Crystals of three elements: maximum zone-centre phonon frequency without LO shift, elastic constant C13 and minimum optical phonon frequency

For this part of the report, 7 crystals of three elements were calculated with SevenNet-l3i5 in SevenNet 0.13.0, and their maximum zone-centre phonon frequency without LO shift, elastic constant C13 and minimum optical phonon frequency are given in the table.

```
crystal            max. phonon at Γ, no LO shift (cm⁻¹)  C13 (GPa)  min. optical phonon at Γ (cm⁻¹)
SrZrI2 (P-3m1)                                      157       27.4                             68.7
ZnPbTe2 (R-3m)                                      111       30.9                            -59.6
Cd4CBr4 (I4/mmm)                                    382       38.0                             23.3
MgSnN2 (P3m1)                                       599       57.8                            122.0
MnPtGe (P6_3/mmc)                                   219       78.8                            -63.9
ScAuO2 (R-3m)                                       596      114.4                            102.5
Co2NiRh (P3m1)                                      317      135.2                             83.0
```

Crystals with a higher maximum zone-centre phonon frequency without LO shift tended to have a higher minimum optical phonon frequency as well. This did not hold for Cd4CBr4 and SrZrI2. The maximum zone-centre phonon frequency without LO shift of Cd4CBr4 was higher, 382 cm⁻¹ against 157 cm⁻¹, yet its minimum optical phonon frequency was lower, 23.3 cm⁻¹ against 68.7 cm⁻¹. The minimum optical phonon frequency ranged from -63.9 cm⁻¹ for MnPtGe to 122.0 cm⁻¹ for MgSnN2. A negative entry in the phonon table marked an imaginary frequency. We took this to mean that the structure was not stable as it was set up.